## Calculated minimum direct gap and ionisation energy of films that contain aluminium

Each row gives the calculated minimum direct gap and ionisation energy for one of 6 films that contain aluminium. The calculations used HSE03, run in the unnamed code. Relaxation of the structures was done separately, with PBEsol, before the present calculations.

```
crystal	crystal structure	film	minimum direct gap (eV)	ionisation energy (eV)
AlIn4As2P3(11-20)	R3m	8.3 Å	1.85	5.53
AlInP2(110)	Pmc2_1	10.4 Å	2.10	5.80
ScAlGaN3(11-20)	P3m1	4.8 Å	2.31	4.96
AlGa4P5(11-20)	R3m	3.9 Å	2.67	6.05
AlBiO3(11-20)	R-3	10.1 Å	3.66	6.58
TaAlO4(001)	C2/m	12.3 Å	5.38	7.77
```

Crystals with a higher ionisation energy tend to have a larger minimum direct gap as well. Compare AlIn4As2P3(11-20) and ScAlGaN3(11-20). The ionisation energy is higher for AlIn4As2P3(11-20) (5.53 eV) than for ScAlGaN3(11-20) (4.96 eV), while the minimum direct gap is smaller for AlIn4As2P3(11-20) (1.85 eV) than for ScAlGaN3(11-20) (2.31 eV). The ionisation energy ranges from 4.96 eV for ScAlGaN3(11-20) to 7.77 eV for TaAlO4(001).